# Calculated energy above the bulk, work function, layer spacing and density of states near the Fermi level of sheets that contain niobium

For 9 sheets that contain niobium, the energy above the bulk, work function, layer spacing and density of states near the Fermi level were calculated with r2SCAN+D3(BJ) using the unnamed code, and the results are collected in the table below.

\begin{tabular}{lrrrrr}
\hline
crystal & form & energy above the bulk (J/m²) & work function (eV) & layer spacing (Å) & DOS within 0.2 eV of the Fermi level (states/eV per atom) \\
\hline
TiNbSe & 2 layers & 0.7 & 4.389 & 9.77 & 0.57 \\
NbMoS4 & 2 layers & 0.5 & 6.226 & 6.03 & 0.46 \\
NbW2S6 & 2 layers & 0.5 & 5.968 & 6.06 & 0.31 \\
Nb2W2MoS10 & 2 layers & 0.5 & 6.033 & 6.05 & 0.33 \\
NbS2 & 5 layers & 0.5 & 6.280 & 6.07 & 0.92 \\
Nb2PdSe2S4 & 2 layers & 0.5 & 5.438 & 5.97 & 0.17 \\
HfTaNb2S8 & 2 layers & 0.5 & 5.607 & 5.89 & 0.36 \\
NbSnS4 & 2 layers & 0.4 & 5.806 & 5.79 & 0.42 \\
NbSnSeS3 & 2 layers & 0.3 & 5.619 & 5.91 & 0.17 \\
\hline
\end{tabular}

Of the crystals listed, TiNbSe has the largest layer spacing (9.77 Å) and NbSnS4 the smallest (5.79 Å). On the whole, the energy above the bulk tends to rise with the layer spacing.

The tendency does not hold for NbSnSeS3 and HfTaNb2S8. The layer spacing is 5.91 Å for NbSnSeS3 and 5.89 Å for HfTaNb2S8, while the energy above the bulk is 0.3 J/m² and 0.5 J/m² respectively, so the energy above the bulk of NbSnSeS3 is lower. The 3 crystals that contain selenium have a mean layer spacing of 7.22 Å, compared with 5.98 Å for the rest. For HfTaNb2S8, the layer spacing is 5.89 Å and the energy above the bulk 0.5 J/m². For NbSnSeS3, the figures are 5.91 Å and 0.3 J/m², so a similar layer spacing comes with a clearly different energy above the bulk.